Listed here are density and volume per atom for 8 crystals of space group I4_1/amd. They were obtained from calculations with the unnamed code at the PBEsol level.

```
crystal,density (g/cm³),volume per atom (Å³)
Au2Ge,13.54,19.076
TaAlO4,7.12,10.572
TiB2,4.62,8.324
Cu3O4,5.89,10.253
Sb,7.17,28.192
TaInO4,8.17,12.181
Hg2Ge,11.63,22.552
TaGaO4,7.90,11.017
```

- At the upper end of the density range is Au2Ge with 13.54 g/cm³. At the lower end is TiB2 with 4.62 g/cm³.
- The volume per atom and the density broadly rise together: a larger volume per atom usually comes with a higher density.
- Sb and Au2Ge do not follow this tendency. Sb has the larger volume per atom (28.192 Å³ against 19.076 Å³), but its density (7.17 g/cm³) is lower than that of Au2Ge (13.54 g/cm³).
- The density follows from mean atomic mass over volume per atom. For mass in u and volume in Å³, a factor of 1.6605 converts the result to g/cm³.
- Replacing one element by the next one down its group increases the density at every step: TaAlO4 7.12 g/cm³, TaGaO4 7.90 g/cm³, TaInO4 8.17 g/cm³.